Table of Fermi velocity and density of states near the Fermi level for crystals that contain germanium

The following table gathers 14 crystals that contain germanium, together with their Fermi velocity and density of states near the Fermi level as calculated at the PBE level in FLEUR MaX-R8.1. The structures entering these calculations come from an earlier relaxation with PBEsol. Only the mean atomic mass stands apart here, as it is obtained from the formula and not from the calculations.

```
crystal    structure  mean atomic mass (u)  mean Fermi velocity (×10⁵ m/s)  DOS within 0.2 eV of the Fermi level (states/eV per atom)
Li3Ge          Fm-3m                 23.36                           7.576                                                      0.329
Cu3Ge          P-6m2                 65.82                           9.876                                                      0.287
Li2AuGe        F-43m                 70.87                           9.767                                                      0.255
WSiGe2         P-4m2                 89.30                           3.027                                                      1.004
NbGe2         I4/mmm                 79.39                           7.032                                                      0.304
NiPdSiGe        P4mm                 66.46                           6.313                                                      0.298
LiPd2Ge      Heusler                 73.10                           7.219                                                      0.442
NbGe       rock salt                 82.77                           4.857                                                      0.734
NiGe       CsCl type                 65.66                           6.656                                                      0.482
Mn3Ge     Cu3Au type                 59.36                           1.893                                                      1.079
TiGe       CsCl type                 60.25                           2.611                                                      1.561
HfGeN2        P4/mmm                 69.78                           7.226                                                      0.356
AgPd2Ge      Heusler                 98.34                           7.075                                                      0.484
TiGe3         I4/mmm                 66.44                           4.641                                                      0.599
```

As a rule, though not without exceptions, the crystals whose density of states near the Fermi level is higher are those whose Fermi velocity is lower. You can see an exception in LiPd2Ge and NiPdSiGe: LiPd2Ge has the higher density of states near the Fermi level of the two, 0.442 states/eV per atom compared with 0.298 states/eV per atom, and still its Fermi velocity (7.219 ×10⁵ m/s) is higher than that of NiPdSiGe (6.313 ×10⁵ m/s). As for the Fermi velocity, the two ends of the range are marked by Cu3Ge with 9.876 ×10⁵ m/s and by Mn3Ge with 1.893 ×10⁵ m/s.